This table holds calculated maximum gap near the Fermi level, change in volume per atom and distance to the site's neighbours for 13 point defects in crystals that contain sodium. The method is r2SCAN, and the program is the unnamed code.

```json
[
  {"crystal": "Na2H6SeSO10", "crystal structure": "P1", "defect": "K-doped, cell of 40 atoms", "max. gap near the Fermi level (eV)": 4.789, "change in volume (%)": 5.6, "mean distance to neighbours (Å)": 2.663},
  {"crystal": "K2Na3Br5", "crystal structure": "I4/mmm", "defect": "Sr-doped, cell of 50 atoms", "max. gap near the Fermi level (eV)": 4.639, "change in volume (%)": 1.7, "mean distance to neighbours (Å)": 3.039},
  {"crystal": "Na3VO4", "crystal structure": "I-42m", "defect": "Hf-doped, +2.4% biaxial strain in the (001) plane, cell of 32 atoms", "max. gap near the Fermi level (eV)": 4.055, "change in volume (%)": 2.8, "mean distance to neighbours (Å)": 1.946},
  {"crystal": "Na2Be2O3", "crystal structure": "P2_1/c", "defect": "Ag-doped, cell of 28 atoms", "max. gap near the Fermi level (eV)": 3.774, "change in volume (%)": 1.4, "mean distance to neighbours (Å)": 2.335},
  {"crystal": "Na3ClO", "crystal structure": "Pm-3m", "defect": "Br-doped, cell of 40 atoms", "max. gap near the Fermi level (eV)": 2.724, "change in volume (%)": 0.6, "mean distance to neighbours (Å)": 3.186},
  {"crystal": "NaLuS2", "crystal structure": "R-3m", "defect": "K-doped, cell of 28 atoms", "max. gap near the Fermi level (eV)": 2.684, "change in volume (%)": 2.5, "mean distance to neighbours (Å)": 2.988},
  {"crystal": "NaHO", "crystal structure": "P2_1/m", "defect": "12.5% Ba", "max. gap near the Fermi level (eV)": 2.445, "change in volume (%)": 42.7, "mean distance to neighbours (Å)": 2.896},
  {"crystal": "NaReO4", "crystal structure": "I4_1/a", "defect": "6.25% N", "max. gap near the Fermi level (eV)": 2.183, "change in volume (%)": 0.5, "mean distance to neighbours (Å)": 1.791},
  {"crystal": "KNaSe", "crystal structure": "half-Heusler", "defect": "Sb-doped, cell of 24 atoms", "max. gap near the Fermi level (eV)": 1.415, "change in volume (%)": 3.4, "mean distance to neighbours (Å)": 3.319},
  {"crystal": "KNaLi6Pb2O8", "crystal structure": "P1", "defect": "Ag-doped, cell of 36 atoms", "max. gap near the Fermi level (eV)": 1.369, "change in volume (%)": 2.8, "mean distance to neighbours (Å)": 2.283},
  {"crystal": "Na2Nb4O11", "crystal structure": "C2/m", "defect": "Cu-doped, cell of 34 atoms", "max. gap near the Fermi level (eV)": 1.340, "change in volume (%)": 0.1, "mean distance to neighbours (Å)": 2.347},
  {"crystal": "Na2Ge3P3", "crystal structure": "C2/m", "defect": "Mg-doped, cell of 32 atoms", "max. gap near the Fermi level (eV)": 1.008, "change in volume (%)": -1.0, "mean distance to neighbours (Å)": 3.301},
  {"crystal": "Na2Cu2TeO6", "crystal structure": "C2/m", "defect": "P-doped, cell of 44 atoms", "max. gap near the Fermi level (eV)": 0.585, "change in volume (%)": 3.8, "mean distance to neighbours (Å)": 2.225}
]
```

Between the maximum gap near the Fermi level and the change in volume per atom there is no clear pattern here. The maximum gap near the Fermi level ranges from 0.585 eV for P-doped Na2Cu2TeO6 up to 4.789 eV for K-doped Na2H6SeSO10.